Calculated densities of states near the Fermi level of crystals of space group P-4m2

Listed below are the densities of states near the Fermi level of 13 crystals of space group P-4m2, as obtained from calculations at the PBE level with SIESTA. The calculations were performed on structures that had been relaxed with PBEsol beforehand. Unlike the other columns, the mean atomic mass is not a result of the calculations but is obtained from the formula of each crystal.

```
crystal	mean atomic mass (u)	DOS within 0.2 eV of the Fermi level (states/eV per atom)
ZrNbO4	41.35	0.64
Sc2ZnCuSi4	41.40	0.44
Ti2ZnCuSi4	42.12	0.20
TiTaO4	48.80	0.71
Co3Ni3Cu2	60.00	1.29
Nb2CuAuSi4	69.83	0.17
Mn3In2Ru3C2	72.17	0.69
LuMgAl3In3	78.09	0.42
NiPd2RuGe2	86.31	0.75
Mn2CuAgSb2	87.47	0.48
LaNbSe4	91.28	0.28
LuMgZn3In3	92.48	0.37
Fe2Ni3Pt3	109.13	0.78
```

Co3Ni3Cu2 shows the highest density of states near the Fermi level in the set, 1.29 states/eV per atom, while the lowest density of states near the Fermi level, 0.17 states/eV per atom, is found for Nb2CuAuSi4. Within this set, the mean atomic mass offers no reliable guide to the density of states near the Fermi level.